### Calculated effective hole mass, ionisation energy and effective electron mass for sheets that contain selenium

This table gives computed effective hole mass, ionisation energy and effective electron mass for 6 sheets that contain selenium. The calculations used PBE as implemented in GPAW.

```
crystal     hole mass (mₑ)  ionisation energy (eV)  electron mass (mₑ)
Zr3Se5S              0.194                    5.72                0.39
Hf2SnSeS5            0.292                    6.30                0.46
WTeSe                0.524                    4.82                0.37
Hf2SeS3              0.226                    6.05                0.41
Sc2Te2Se             0.191                    5.30                0.55
ZrHf3Se5S3           0.191                    5.76                0.34
```

The ionisation energy spans from 4.82 eV for WTeSe to 6.30 eV for Hf2SnSeS5. The ionisation energy and the effective electron mass show no clear relation in this table. For the 3 crystals that contain hafnium, the ionisation energy averages 6.04 eV. For the others, it averages 5.28 eV.